## Shear modulus, mean nearest-neighbour distance and bulk modulus of crystals of space group P2/m that contain silicon

The table covers 11 crystals of space group P2/m that contain silicon. Their shear modulus, mean nearest-neighbour distance and bulk modulus were not measured but calculated, using MACE-MPA-0 as implemented in MACE.

```
crystal       shear modulus (GPa)  mean nearest-neighbour distance (Å)  bulk modulus (GPa)
Co2PdIrSi8                     42                               2.3314              171.88
Co5Si3Ge2                      42                               2.3805              201.73
Cd4SiSnO8                      45                               2.0589              139.10
La2Fe3Ru3Si4                   58                               2.5217              131.18
TiNi2MoSi4                     58                               2.3933              179.38
TiTaNi2Si4                     70                               2.4154              162.73
Ru5Si2Ge                      102                               2.4501              275.59
Zr4Hf4SiCN6                   114                               2.2883              224.53
ZrSi2GeO8                     140                               1.8378              236.02
SiGe3O8                       145                               1.8550              221.76
W3MoSi8                       195                               2.6100              293.96
```

The mean nearest-neighbour distance was largest for W3MoSi8 and smallest for ZrSi2GeO8, with values of 2.6100 Å and 1.8378 Å. The shear modulus and the mean nearest-neighbour distance showed no clear relation in this table.